**Density and volume per atom of crystals of space group P3m1 that contain selenium**

Calculations with PBE+D3(BJ) in the unnamed code were performed for 11 crystals of space group P3m1 that contain selenium, and the resulting density and volume per atom are collected in the table below.

```
crystal       density (g/cm³)  volume per atom (Å³)
Re2SeS3                  8.73                 17.36
Re3WSe2S6                8.53                 17.73
TaWSe2S2                 8.40                 19.33
Hf2TeSe2S                7.58                 24.62
NbPtSe3S                 7.53                 20.46
Zr2TeSe2S                5.60                 24.70
Zr2TaSnSe3S5             5.58                 21.80
GaIn3TeSe3               5.42                 29.80
Ti2TeSe2S                5.29                 21.62
In4Se3S                  5.27                 28.71
Ga3InTeSeS2              4.86                 25.39
```

For most entries, a larger volume per atom is accompanied by a lower density. Zr2TeSe2S and Ti2TeSe2S run against this tendency. Although Zr2TeSe2S has the larger volume per atom (24.70 Å³, compared with 21.62 Å³ for Ti2TeSe2S), its density of 5.60 g/cm³ is higher than the 5.29 g/cm³ of Ti2TeSe2S. Zr2TeSe2S is the denser of the two although its volume per atom is larger. This is explained by the heavier atoms of Zr2TeSe2S, with a mean atomic mass of 83.34 u against 68.89 u for Ti2TeSe2S. Since density is the mean atomic mass divided by the volume per atom, the larger mass outweighs the larger volume. GaIn3TeSe3 and Ga3InTeSeS2 constitute a further counterexample. The larger volume per atom is obtained for GaIn3TeSe3, at 29.80 Å³ compared with 25.39 Å³ for Ga3InTeSeS2. Nevertheless, the density of GaIn3TeSe3 (5.42 g/cm³) is higher than the 4.86 g/cm³ calculated for Ga3InTeSeS2. Of the two crystals, GaIn3TeSe3 has the larger volume per atom and is nevertheless the denser. The cause is the mean atomic mass, 97.34 u for GaIn3TeSe3 and 74.33 u for Ga3InTeSeS2, which enters the density directly as the numerator of mass over volume per atom.